### Crystals of space group P6/mmm that contain gallium: formation energy and lattice parameter a

Calculations with PET-OMat-S in UPET gave the formation energy and lattice parameter a listed here. The table holds 11 crystals of space group P6/mmm that contain gallium.

| crystal | formation energy (eV/atom) | a (Å) |
|---|---|---|
| LaGa3Pd2 | -0.752 | 5.51 |
| LaGa2 | -0.696 | 4.33 |
| TbYGa4 | -0.655 | 4.22 |
| YGa2 | -0.654 | 4.22 |
| CeGa2 | -0.584 | 4.28 |
| SrGa2 | -0.496 | 4.36 |
| CaTiGa4 | -0.312 | 4.36 |
| BaTiGa4 | -0.288 | 4.31 |
| TiGa2 | -0.283 | 4.37 |
| MgGa6Co6 | -0.201 | 5.00 |
| GaFe2 | -0.007 | 4.15 |

Is lattice parameter a related to formation energy in this table? Not in any clear way.